### Computed volume per atom and effective hole mass of selected crystals that contain lanthanum

This table collects calculated volume per atom and effective hole mass for 7 crystals that contain lanthanum, obtained with PW91 in SIESTA 5.4.2.

| crystal | structure | volume per atom (Å³) | hole mass (mₑ) |
|---|---|---|---|
| LaZnPO | P4/nmm | 18.37 | 0.42 |
| La2BeAs2Te | P-6m2 | 33.95 | 0.45 |
| LaScO3 | I4/mcm | 13.36 | 0.80 |
| LaScO3 | R-3c | 13.53 | 0.85 |
| LaLuO3 | R-3c | 15.12 | 0.88 |
| LaYO3 | R-3c | 15.73 | 0.93 |
| La4Se3S2O2 | Amm2 | 25.78 | 1.28 |

The volume per atom of La2BeAs2Te, 33.95 Å³, is the largest value in the table, and that of LaScO3 (I4/mcm), 13.36 Å³, is the smallest. No clear connection between the effective hole mass and the volume per atom can be seen in this table. PW91 usually gives volumes slightly larger than measured, and so densities slightly too low.